Density of states near the Fermi level and substitution energy across niobium-doped crystals that contain molybdenum

The table we put together listed the density of states near the Fermi level and substitution energy of 11 niobium-doped crystals that contain molybdenum, all calculated with r2SCAN in the unnamed plane-wave code.

<table>
<tr><th>crystal</th><th>crystal structure</th><th>defect</th><th>DOS within 0.4 eV of the Fermi level (states/eV per atom)</th><th>substitution energy (eV)</th></tr>
<tr><td>GaMo2C</td><td>P6_3/mmc</td><td>Nb-doped, cell of 32 atoms</td><td>0.553</td><td>-0.992</td></tr>
<tr><td>W2MoSi6</td><td>Fmmm</td><td>Nb-doped, cell of 27 atoms</td><td>0.155</td><td>-0.314</td></tr>
<tr><td>Al5Mo</td><td>R-3c</td><td>Nb-doped, cell of 48 atoms</td><td>0.214</td><td>-0.181</td></tr>
<tr><td>MoN</td><td>Amm2</td><td>Nb-doped, −3% biaxial strain in the (10-10) plane, cell of 32 atoms</td><td>0.504</td><td>-1.735</td></tr>
<tr><td>Co3Mo</td><td>P6_3/mmc</td><td>Nb-doped, cell of 24 atoms</td><td>0.685</td><td>-0.632</td></tr>
<tr><td>TaWMo</td><td>I4mm</td><td>Nb-doped, cell of 27 atoms</td><td>0.407</td><td>0.201</td></tr>
<tr><td>PtMo3</td><td>Pm-3n</td><td>Nb-doped, cell of 32 atoms</td><td>0.965</td><td>-0.588</td></tr>
<tr><td>TaMoN</td><td>P4/nmm</td><td>Nb-doped, cell of 24 atoms</td><td>0.264</td><td>-0.072</td></tr>
<tr><td>WMoN2</td><td>Pmc2_1</td><td>Nb-doped, cell of 32 atoms</td><td>0.364</td><td>-1.256</td></tr>
<tr><td>Ti3MoSi4</td><td>Pmmm</td><td>Nb-doped, −1.5% biaxial strain in the (010) plane, cell of 32 atoms</td><td>0.538</td><td>-0.402</td></tr>
<tr><td>V5Mo</td><td>P-3m1</td><td>Nb-doped, cell of 36 atoms</td><td>1.339</td><td>0.305</td></tr>
</table>

The highest density of states near the Fermi level in the table belonged to Nb-doped V5Mo (1.339 states/eV per atom), and the lowest density of states near the Fermi level belonged to Nb-doped W2MoSi6 (0.155 states/eV per atom). We looked for a link between density of states near the Fermi level and substitution energy and, for these crystals, did not find a clear one. Among the 3 crystals that contain tungsten, the average density of states near the Fermi level was 0.309 states/eV per atom, against 0.633 states/eV per atom among all the others.

We treated the defects as neutral. Their energies assumed that atoms were exchanged with the pure elements.